### Computed density and volume per atom of crystals of four elements

The values of density and volume per atom shown here for 11 crystals of four elements come from PET-OMat-S calculations carried out in UPET. The column for mean atomic mass is derived from the formula alone and is not a calculated result. Whether all of these crystals can be made is not something these calculations show. Some of them have only ever been modelled.

<table>
<tr><th>crystal</th><th>structure</th><th>mean atomic mass (u)</th><th>density (g/cm³)</th><th>volume per atom (Å³)</th></tr>
<tr><td>AgBiAsI</td><td>R3m</td><td>130</td><td>7.4</td><td>29.0</td></tr>
<tr><td>GaIn2BAs4</td><td>I-4</td><td>76</td><td>5.4</td><td>23.3</td></tr>
<tr><td>MnZnSeS</td><td>P3m1</td><td>58</td><td>4.2</td><td>23.0</td></tr>
<tr><td>Cu8SeSO2</td><td>F-43m</td><td>54</td><td>5.3</td><td>16.9</td></tr>
<tr><td>Sr4MnPdO6</td><td>C2/m</td><td>51</td><td>5.4</td><td>15.6</td></tr>
<tr><td>Al6CoCu2Ag</td><td>P3m1</td><td>46</td><td>5.0</td><td>15.3</td></tr>
<tr><td>Pd2Ir2Si3Ge</td><td>Pm</td><td>94</td><td>10.3</td><td>15.3</td></tr>
<tr><td>BaEuSn2O6</td><td>P4/mmm</td><td>62</td><td>7.2</td><td>14.3</td></tr>
<tr><td>VMoCl2F6</td><td>Fm-3m</td><td>33</td><td>3.9</td><td>14.2</td></tr>
<tr><td>TiTaCo2Ru2</td><td>Imm2</td><td>91</td><td>10.9</td><td>13.9</td></tr>
<tr><td>GdNi2B2C</td><td>I4/mmm</td><td>51</td><td>7.8</td><td>11.0</td></tr>
</table>

TiTaCo2Ru2 has the highest density in the table, at 10.9 g/cm³, while VMoCl2F6 has the lowest density, at 3.9 g/cm³. Broadly speaking, crystals whose mean atomic mass is higher mostly have a higher density too. This does not hold for GaIn2BAs4 and GdNi2B2C. The mean atomic mass of GaIn2BAs4 is higher (76 u against 51 u), but its density of 5.4 g/cm³ is lower than the 7.8 g/cm³ of GdNi2B2C. Density is mean atomic mass over volume per atom, so the larger volume per atom of GaIn2BAs4 (23.3 Å³, compared with 11.0 Å³ for GdNi2B2C) outweighs its heavier atoms and makes it the less dense crystal. Another counter-example: although MnZnSeS has a higher mean atomic mass than Sr4MnPdO6 (58 u and 51 u respectively), its density is lower, at 4.2 g/cm³ compared with 5.4 g/cm³. MnZnSeS is less dense than Sr4MnPdO6 despite its heavier atoms. This is because each atom occupies more space: 23.0 Å³ against 15.6 Å³.